### Calculated density of states near the Fermi level and work function for films with (010) faces that contain nickel

The workflow computed density of states near the Fermi level and work function for 15 films with (010) faces that contain nickel. It used r2SCAN as the method and VASP as the program. The results are collected in the following table. The calculations start from structures that had already been relaxed with PBEsol.

```
crystal,crystal structure,film,DOS within 0.2 eV of the Fermi level (states/eV per atom),work function (eV)
CoNiSiGe(010),Pmc2_1,5.8 Å,0.40,4.3
CoNiSi2(010),Pmn2_1,5.2 Å,0.91,5.0
TiAl6Ni(010),C2/m,7.8 Å,0.60,4.3
Ni2SiGe(010),Pmc2_1,5.7 Å,0.60,4.4
TiNiSi(010),Pnma,7.3 Å,0.91,4.5
Al2CoNi(010),Pmc2_1,4.9 Å,0.45,3.7
NiPt5Si3(010),Amm2,5.6 Å,0.43,5.2
VNi2(010),Immm,7.0 Å,1.16,4.5
NiAs2(010),Pnnm,14.4 Å,0.39,5.0
NiCu5(010),C2/m,3.8 Å,0.52,4.6
NiRuGe2(010),Pmc2_1,12.3 Å,0.44,4.3
TiNi(010),–,"10 Å, Ni at the surface",0.89,4.4
Mg3NiC4(010),Immm,6.5 Å,0.44,4.0
NiPdSi2(010),P2_1/m,10.2 Å,0.35,4.8
Fe2Co2NiPt(010),Amm2,3.6 Å,0.81,4.6
```

For VNi2(010), the density of states near the Fermi level is 1.16 states/eV per atom. No other crystal in the table reaches this value. At the other end, NiPdSi2(010) has the lowest density of states near the Fermi level, 0.35 states/eV per atom. Knowing the density of states near the Fermi level of a crystal in this table says little about its work function.